We calculated the mean nearest-neighbour distance, maximum zone-centre phonon frequency without LO shift and minimum optical phonon frequency of 11 crystals that contain copper with PBEsol, using VASP, and list them in the following table.

<table>
<tr><th>crystal</th><th>mean nearest-neighbour distance (Å)</th><th>max. phonon at Γ, no LO shift (cm⁻¹)</th><th>min. optical phonon at Γ (cm⁻¹)</th></tr>
<tr><td>LuCuNCl (P3m1)</td><td>2.094</td><td>637</td><td>−89.4</td></tr>
<tr><td>Cs2K3CuTeO2 (P-4m2)</td><td>2.570</td><td>615</td><td>23.1</td></tr>
<tr><td>CuSiPS (R3m)</td><td>2.164</td><td>545</td><td>86.6</td></tr>
<tr><td>TiCu4Pt (F-43m)</td><td>2.501</td><td>393</td><td>75.3</td></tr>
<tr><td>Cu2SeS (R3m)</td><td>2.241</td><td>316</td><td>57.4</td></tr>
<tr><td>AlNiCu (Imm2)</td><td>2.481</td><td>313</td><td>181.9</td></tr>
<tr><td>HfAlCu (half-Heusler)</td><td>2.568</td><td>296</td><td>213.9</td></tr>
<tr><td>AlCuGe (half-Heusler)</td><td>2.525</td><td>276</td><td>120.7</td></tr>
<tr><td>Cu2AgRu (I-4m2)</td><td>2.647</td><td>240</td><td>139.9</td></tr>
<tr><td>CuPtSn2 (P-3m1)</td><td>2.658</td><td>225</td><td>100.7</td></tr>
<tr><td>InCuAu (half-Heusler)</td><td>2.672</td><td>158</td><td>115.0</td></tr>
</table>

The mean nearest-neighbour distance is largest for InCuAu, at 2.672 Å, and smallest for LuCuNCl, at 2.094 Å. Crystals with a larger mean nearest-neighbour distance tend to have a lower maximum zone-centre phonon frequency without LO shift. Cs2K3CuTeO2 runs against this trend: its mean nearest-neighbour distance is larger than that of AlNiCu (2.570 Å against 2.481 Å), yet its maximum zone-centre phonon frequency without LO shift is higher (615 cm⁻¹ against 313 cm⁻¹). For Cs2K3CuTeO2 and HfAlCu, the mean nearest-neighbour distance is almost the same, 2.570 Å and 2.568 Å, whereas the maximum zone-centre phonon frequency without LO shift is clearly different, 615 cm⁻¹ and 296 cm⁻¹.

Imaginary frequencies appear in the table with a negative sign. A structure with such a mode is not stable in the form computed.